### The density and mean nearest-neighbour distance of crystals that contain barium from calculation

Using SevenNet 0.13.0, I obtained the density and mean nearest-neighbour distance of 13 crystals that contain barium at the SevenNet-l3i5 level. These calculated values are listed in the table.

| crystal | structure | density (g/cm³) | mean nearest-neighbour distance (Å) |
|---|---|---|---|
| BaSeO4 | F-43m | 4.11 | 1.919 |
| BaSrTi2O6 | I4mm | 5.36 | 2.084 |
| Ba2ZnReO6 | Fm-3m | 7.46 | 2.163 |
| BaSrHfTiO6 | I-4 | 6.70 | 2.167 |
| Ba3ZrTi2O9 | P-3m1 | 5.94 | 2.189 |
| Ba2BiSbO6 | C2/m | 7.17 | 2.208 |
| Ba3TiSn2O9 | P-3m1 | 6.59 | 2.216 |
| BaSrZrHfO6 | Pmmm | 6.63 | 2.263 |
| Ba4SnPbO8 | Cmmm | 6.69 | 2.265 |
| BaSrPb2O6 | Imm2 | 7.62 | 2.284 |
| BaAl4 | I4/mmm | 3.43 | 2.874 |
| BaSrSeO | P4/mmm | 4.79 | 2.972 |
| BaS | rock salt | 4.18 | 3.229 |

The mean nearest-neighbour distances and densities in the table do not vary together in any evident manner. Although the density is almost equal for BaSeO4 (4.11 g/cm³) and BaS (4.18 g/cm³), the mean nearest-neighbour distance is 1.919 Å for the former and 3.229 Å for the latter. Of the crystals in the table, BaSrPb2O6 has the highest density, 7.62 g/cm³, and BaAl4 has the lowest, 3.43 g/cm³.

I note that such calculations cannot tell whether each of these crystals can actually be made, and some exist only as hypothetical structures.